This covers 15 films with (001) faces that contain oxygen. For each one the table gives net spin moment per atom, work function and density of states near the Fermi level, calculated with PBEsol in Quantum ESPRESSO 7.5.

| crystal | crystal structure | film | net moment per atom (μB) | work function (eV) | DOS within 0.2 eV of the Fermi level (states/eV per atom) |
|---|---|---|---|---|---|
| Sr2CrO4(001) | I4/mmm | 6.3 Å | 0.3 | 2.556 | 0.423 |
| MnO(001) | rock salt | 17.4 Å | 2.3 | 3.051 | 0.475 |
| MgFe2O3(001) | – | 13 Å, Fe at the surface | 1.3 | 3.265 | 0.504 |
| MgFeCoO3(001) | – | 13 Å, Co at the surface | 1.1 | 3.945 | 0.709 |
| VInO3(001) | Pnma | 7.8 Å | 0.3 | 4.006 | 0.373 |
| MoO2(001) | P4_2/mnm | 7.9 Å | 0.0 | 4.051 | 0.548 |
| MgNiO2(001) | – | 8 Å, Ni at the surface | 0.4 | 4.656 | 0.363 |
| Ti2Ru3O10(001) | – | 8 Å, Ti at the surface | 0.2 | 4.686 | 0.498 |
| VO2(001) | P4_2/mnm | 5.6 Å | 0.3 | 4.832 | 0.493 |
| YCrO4(001) | I4_1/a | 11.1 Å | 0.2 | 4.844 | 0.429 |
| Ir2Ru3O10(001) | – | 8 Å, Ir at the surface | 0.0 | 4.848 | 0.815 |
| Nb2Ru3O10(001) | – | 8 Å, Nb at the surface | 0.1 | 5.221 | 0.376 |
| Ni3S2O(001) | – | 14 Å, O at the surface | 0.4 | 5.479 | 0.689 |
| MnO2(001) | rutile | 5.7 Å | 1.0 | 5.615 | 0.408 |
| CrO2(001) | – | 7 Å, O at the surface | 0.7 | 5.929 | 0.167 |

Sorting by net spin moment per atom doesn't put the work functions in any clear order.